# Table of effective electron mass and minimum direct gap for crystals that contain zirconium

The table lists the effective electron mass and minimum direct gap of 7 crystals that contain zirconium, calculated with PBE in FLEUR. Structures were not relaxed with the method used here but earlier, with PBEsol.

\begin{tabular}{lrr}
\hline
crystal & electron mass (mₑ) & minimum direct gap (eV) \\
\hline
CaZrO3 (P4mm) & 0.666 & 3.841 \\
ZrO2 (P2\_1/c) & 1.417 & 3.705 \\
ZrHfN2F2 (P-4m2) & 1.237 & 3.682 \\
BaZrO3 (cubic perovskite) & 0.499 & 3.431 \\
CaZr2SnO6 (P4/mmm) & 0.713 & 2.725 \\
Zr2SN2 (P6\_3/mmc) & 0.429 & 1.643 \\
ZrGeO4 (P-4m2) & 0.266 & 1.157 \\
\hline
\end{tabular}

In most cases, a crystal with a larger minimum direct gap also has a larger effective electron mass. The tendency does not hold for CaZrO3 and ZrHfN2F2: CaZrO3 has the larger minimum direct gap, 3.841 eV against 3.682 eV, but a smaller effective electron mass, 0.666 mₑ against 1.237 mₑ. Looking at the effective electron mass column, the largest value belongs to ZrO2 (1.417 mₑ) and the smallest to ZrGeO4 (0.266 mₑ).